## Computed formation energy, density and mean nearest-neighbour distance of crystals of space group Cc

For 9 crystals of space group Cc we compute the formation energy, density and mean nearest-neighbour distance with r2SCAN in VASP 6.6.1. The table gives the values. The mean atomic mass does not come from the calculations. It follows from the formula.

```
crystal      mean atomic mass (u)  formation energy (eV/atom)  density (g/cm³)  mean nearest-neighbour distance (Å)
AlGa2Sb3                     88.6                       -0.24            5.061                                2.659
Ga2Te3                      104.4                       -0.40            5.415                                2.606
In2CdSnAs3P                  89.6                       -0.27            5.360                                2.587
AlGa2As3                     65.2                       -0.50            4.749                                2.452
Zn4Se3S                      66.3                       -0.87            5.030                                2.392
Cu2GeSe3                     72.8                       -0.30            5.606                                2.385
AlGa2P3                      43.2                       -0.59            3.531                                2.360
Cu2SiS3                      41.9                       -0.56            3.997                                2.174
GaIn3N4                      58.8                       -0.23            6.733                                2.052
```

The density spans from 3.531 g/cm³ for AlGa2P3 to 6.733 g/cm³ for GaIn3N4. The formation energy and the density tend to move together: where the formation energy is higher, the density is usually higher too. A comparison of AlGa2Sb3 and Ga2Te3 runs against this tendency. AlGa2Sb3 has the higher formation energy of the two (-0.24 eV/atom against -0.40 eV/atom), while its density (5.061 g/cm³) is lower than that of Ga2Te3 (5.415 g/cm³). A further exception appears for Cu2SiS3 and Zn4Se3S. Although Cu2SiS3 has the higher formation energy, with -0.56 eV/atom against -0.87 eV/atom for Zn4Se3S, the calculation gives Cu2SiS3 a density of 3.997 g/cm³, which is lower than the 5.030 g/cm³ of Zn4Se3S. For the 3 crystals that contain aluminium, the mean density is 4.447 g/cm³, compared with 5.357 g/cm³ for the rest.